This record gives calculated band gaps for 13 crystals of space group R-3m. The calculations were run in GPAW 26.7.0 with GLLB-SC. Structural relaxation had been done separately, with r2SCAN. The mean atomic mass column was taken from the formula, not from the calculations.

```
crystal   band gap (eV)  mean atomic mass (u)
CaCN2               6.7                  20.0
ZnCN2               3.6                  26.4
NaCoO2              2.5                  28.5
ZnSiN2              4.0                  30.4
Ca2NCl              4.9                  32.4
ZnGeN2              1.8                  41.5
Ge3Sn3N8            1.9                  49.0
ZnSnN2              1.4                  53.0
KInS2               3.8                  54.5
Ga4Br7              3.1                  76.2
ScTlSe2             1.5                 101.8
Pb2SeS              1.1                 131.4
TlBiTe2             1.0                 167.1
```

As a rule, where the band gap was larger, the mean atomic mass was lower. Ca2NCl and ZnCN2 went against this trend. Ca2NCl had the larger band gap of the two (4.9 eV against 3.6 eV), yet its mean atomic mass was higher: 32.4 u against 26.4 u. Down the series ZnCN2 3.6 eV, ZnSiN2 4.0 eV, ZnGeN2 1.8 eV, ZnSnN2 1.4 eV, only one element changed, but the band gap went up at some steps and down at others.